Each row of the table corresponds to one of 8 crystals of space group Fm-3m that contain oxygen and gives its lattice parameter a and density. The values were calculated with vdW-DF-C09 using SIESTA.

| crystal | a (Å) | density (g/cm³) |
|---|---|---|
| Ca2TiSnO6 | 7.9062 | 4.6 |
| Sr2TiSnO6 | 7.9897 | 5.7 |
| ScTaGe2O6 | 7.9910 | 6.1 |
| Sr2HfTiO6 | 8.0085 | 6.4 |
| HfTiPb2O6 | 8.0568 | 9.4 |
| Ba2TaRuO6 | 8.0713 | 8.2 |
| Ba2ZrTiO6 | 8.1663 | 6.2 |
| Ba2ZrPbO6 | 8.4996 | 7.2 |

The lattice parameter a is largest for Ba2ZrPbO6, with 8.4996 Å, and smallest for Ca2TiSnO6, with 7.9062 Å. Across the table, crystals with a larger lattice parameter a tend to have a higher density as well, although the trend is not strict. Set against HfTiPb2O6, Ba2ZrTiO6 breaks the pattern: with 8.1663 Å its lattice parameter a is larger than the 8.0568 Å of HfTiPb2O6, but with 6.2 g/cm³ its density is lower than the 9.4 g/cm³ of HfTiPb2O6. Taken together, the 3 crystals in the table that contain barium reach a mean lattice parameter a of 8.2457 Å, while the others average 7.9904 Å.